### Crystals of three elements: formation energy and density

Table 1 lists the formation energy and density of 10 crystals of three elements, calculated at the r2SCAN level with the unnamed plane-wave code. The column of mean atomic masses follows from the composition alone and required no calculation.

```
crystal,formation energy (eV/atom),density (g/cm³),mean atomic mass (u)
NbW4Mo (C2/m),-0.0530,15.84,154
Ga3In5Sb8 (I-4m2),-0.2120,5.56,110
Ni3Pb2S2 (R-3m),-0.3914,8.74,94
CdSn5S6 (C2/m),-0.4600,5.13,75
Ti2CuAg (P4mm),-0.0781,7.17,67
NbAl2Ni (I4/mmm),-0.1772,5.94,51
HfTi3N4 (Cmmm),-1.9106,7.80,47
Ni6Si2B (P-62m),-0.4649,7.74,47
InAlN2 (C2/m),-0.4605,6.61,42
Ti3GeC2 (P6_3/mmc),-0.9986,5.42,40
```

NbW4Mo shows the highest formation energy in the set, -0.0530 eV/atom, and HfTi3N4 the lowest, -1.9106 eV/atom. Crystals with a higher formation energy tend to have a higher mean atomic mass as well. One departure from this trend involves Ti2CuAg and Ga3In5Sb8: although the formation energy of Ti2CuAg is higher (-0.0781 eV/atom versus -0.2120 eV/atom), its mean atomic mass, 67 u, is lower than that of Ga3In5Sb8, 110 u.